For 10 crystals of space group P-3m1 that contain tin, the formation energy and density were calculated with PBEsol, using GPAW, and are listed below. The column of mean atomic mass is derived from the formula alone.

```
crystal,formation energy (eV/atom),density (g/cm³),mean atomic mass (u)
AuPd5Sn6,-0.4995,9.9,120.1
CoNiSn2,-0.1972,8.9,88.8
NiCuSn2,-0.1946,8.6,89.9
Co2NiSn6,-0.1845,8.5,98.8
Ta2SnPbS4,-0.9527,8.1,102.0
ZnSn5O6,-0.8990,7.1,62.9
Sn3Te2Se,-0.3320,6.5,115.1
Cs2SiSnO4,-1.1875,6.1,59.6
Cs3Sn2PbBr9,-1.3816,4.4,104.2
Rb4PtSnBr12,-1.2399,4.3,89.7
```

Crystals with a higher density tend to have a higher formation energy. Compared with Co2NiSn6, AuPd5Sn6 has a higher density (9.9 g/cm³ against 8.5 g/cm³) but a formation energy that is lower (−0.4995 eV/atom against −0.1845 eV/atom). This pair runs against the tendency.